**Density, Young's modulus and Debye temperature of crystals of three elements**

The table lists the density, Young's modulus and Debye temperature of 9 crystals of three elements, calculated with PET-OMat-S in UPET 0.3.1.

| crystal | structure | density (g/cm³) | Young's modulus (GPa) | elastic Debye temperature (K) |
|---|---|---|---|---|
| Na7LiSe4 | P-43m | 2.599 | 34 | 253 |
| Na4HgAs2 | R-3m | 3.621 | 29 | 192 |
| CrCoO3 | R32 | 5.599 | 296 | 718 |
| ThCr2Si2 | I4/mmm | 7.571 | 157 | 365 |
| YRu3Sn2 | P6/mmm | 8.860 | 153 | 317 |
| Nb2Co3Ni | P6_3/mmc | 9.126 | 203 | 413 |
| Zr2HfN3 | P6_3/mmc | 9.287 | 351 | 561 |
| W3Mo5N8 | C2/m | 11.747 | 545 | 661 |
| FePd2Pt | Pmmm | 13.595 | 193 | 330 |

On the whole, the Young's modulus is higher where the Debye temperature is higher. Against this tendency, CrCoO3 has a higher Debye temperature than Zr2HfN3 (718 K against 561 K) and still a lower Young's modulus (296 GPa against 351 GPa). The Young's modulus ranges from 29 GPa for Na4HgAs2 to 545 GPa for W3Mo5N8.